### Properties of crystals of space group P-6m2 that contain nitrogen: densities of states near the Fermi level

The table lists the densities of states near the Fermi level of 7 crystals of space group P-6m2 that contain nitrogen, as calculated with PBE in CP2K 2026.2. The calculations were performed on structures relaxed in advance with r2SCAN. The mean atomic mass was obtained from the formula, not from the calculations.

```
crystal   DOS within 0.2 eV of the Fermi level (states/eV per atom)  mean atomic mass (u)
NbMoN2                                                         0.40                  54.2
Ta2W3CN4                                                       0.40                  98.1
TiMo3N4                                                        0.45                  49.0
ZrMoN2                                                         0.41                  53.8
HfWN2                                                          0.32                  97.6
TiMoN2                                                         0.58                  43.0
NbMo3N4                                                        0.35                  54.6
```

At the top of the range in density of states near the Fermi level stands TiMoN2 with 0.58 states/eV per atom. At the bottom stands HfWN2 with 0.32 states/eV per atom. Crystals with a higher density of states near the Fermi level mostly have a lower mean atomic mass. Not all crystals follow this pattern. For Ta2W3CN4, the density of states near the Fermi level is 0.40 states/eV per atom and thus higher than the 0.35 states/eV per atom of NbMo3N4, while the mean atomic mass of Ta2W3CN4 (98.1 u) is higher than that of NbMo3N4 (54.6 u).